Using r2SCAN in the unnamed code, we calculated the Debye temperature and mean nearest-neighbour distance of 8 crystals that contain copper, and the results are collected in the table below. The mean atomic mass in the table is not a calculated result, but follows directly from each formula.

```
crystal,elastic Debye temperature (K),mean nearest-neighbour distance (Å),mean atomic mass (u)
InCu7O4 (C2/m),157.84,1.89,52.0
BaCuAgO2 (C2/c),235.70,2.03,68.1
InCuSeS (Pm),257.36,2.38,72.3
Cu3Ag (Cu3Au type),321.68,2.64,74.6
Zr2Ti2CuAg (P4mm),319.50,2.80,74.9
Cu4W (I4/m),255.35,2.50,87.6
Y2InCu (P4/mmm),273.97,3.15,89.0
CuIrW2 (Pmm2),338.77,2.69,155.9
```

No crystal in the table has a Debye temperature above that of CuIrW2, which comes to 338.77 K, and none falls below that of InCu7O4, at 157.84 K. On the whole, crystals with a higher Debye temperature also have a larger mean nearest-neighbour distance, though the rule is not strict. One pair that breaks the pattern is Cu3Ag and Y2InCu. Although Cu3Ag has a higher Debye temperature (321.68 K, compared with 273.97 K for Y2InCu), its mean nearest-neighbour distance is smaller (2.64 Å, compared with 3.15 Å).